Calculated maximum shift of a host atom and density of states near the Fermi level of point defects in crystals that contain platinum

For 9 point defects in crystals that contain platinum, we calculated the maximum shift of a host atom and density of states near the Fermi level with PBEsol, using the unnamed plane-wave code. The results are collected in the table below.

```
crystal	crystal structure	defect	max. shift of a host atom (Å)	DOS within 0.4 eV of the Fermi level (states/eV per atom)
MnPt7	Fm-3m	Mn vacancy, cell of 31 atoms	0.02	1.11
Pt2W	Immm	W vacancy, cell of 26 atoms	0.05	0.59
Ti2NiPtSi2	Pmn2_1	Pt-on-Ti antisite (11-fold site), cell of 24 atoms	0.06	0.59
Fe2NiPt	Cmmm	Pt vacancy, cell of 31 atoms	0.08	0.84
PdPt	P4/mmm	Pd vacancy, cell of 31 atoms	0.08	1.47
ThPt2Si2	Immm	Si-on-Pt antisite, −1.2% biaxial strain in the (100) plane, cell of 25 atoms	0.11	0.43
HfPtTe2Se2	–	Te-on-Se antisite (next to 1 Hf and 2 Pt), sheet, cell of 36 atoms	0.13	0.26
Ti3PtSi4	Pm	Ti vacancy (site 2 of 3), cell of 31 atoms	0.17	0.56
Pt2Sn3	P6_3/mmc	N interstitial, cell of 31 atoms	0.30	0.32
```

The N interstitial in Pt2Sn3 has the largest maximum shift of a host atom in the table, at 0.30 Å, and the Mn vacancy in MnPt7 has the smallest maximum shift of a host atom, at 0.02 Å. Broadly, where the maximum shift of a host atom is larger, the density of states near the Fermi level is lower. One exception is given by the Pd vacancy in PdPt and the W vacancy in Pt2W: the maximum shift of a host atom is larger for the Pd vacancy in PdPt (0.08 Å) than for the W vacancy in Pt2W (0.05 Å), while the density of states near the Fermi level is higher for the Pd vacancy in PdPt (1.47 states/eV per atom) than for the W vacancy in Pt2W (0.59 states/eV per atom).